## Comparing elastic constant C12, elastic constant C44 and Debye temperature among crystals of two elements

We begin with a table of 15 crystals of two elements. It shows the elastic constant C12, elastic constant C44 and Debye temperature of each crystal, calculated in the unnamed code with r2SCAN.

| crystal | structure | C12 (GPa) | C44 (GPa) | elastic Debye temperature (K) |
|---|---|---|---|---|
| IrRu | P-3m1 | 215 | 114.27 | 427.1 |
| PdRu | P-3m1 | 192 | 50.56 | 361.1 |
| TaN | rock salt | 151 | 53.18 | 420.9 |
| ZnO | wurtzite | 129 | 38.09 | 399.4 |
| PtSb | NiAs type | 120 | 25.57 | 199.8 |
| CoGe2 | fluorite | 114 | 42.11 | 311.6 |
| CdO | wurtzite | 111 | 19.57 | 204.3 |
| PtBi | NiAs type | 104 | 32.67 | 178.5 |
| MgS | zinc blende | 52 | 32.05 | 378.8 |
| YS | rock salt | 30 | 26.19 | 380.8 |
| LuS | rock salt | 27 | 23.38 | 293.3 |
| LaS | rock salt | 26 | 24.70 | 311.3 |
| PbS | rock salt | 18 | 20.60 | 230.6 |
| BaS | rock salt | 18 | 19.10 | 254.5 |
| CeS | rock salt | 14 | 34.12 | 350.9 |

- Of the crystals in the table, IrRu has the highest Debye temperature, 427.1 K, and PtBi has the lowest, 178.5 K.
- There is a general tendency for the Debye temperature to be higher where the elastic constant C44 is higher.
- The tendency does not hold for every pair. Compare PtBi and LuS: PtBi has the higher elastic constant C44 (32.67 GPa against 23.38 GPa), while its Debye temperature is lower (178.5 K against 293.3 K).
- The crystals PtBi and MgS agree closely in elastic constant C44 (32.67 GPa against 32.05 GPa) but differ markedly in Debye temperature (178.5 K against 378.8 K).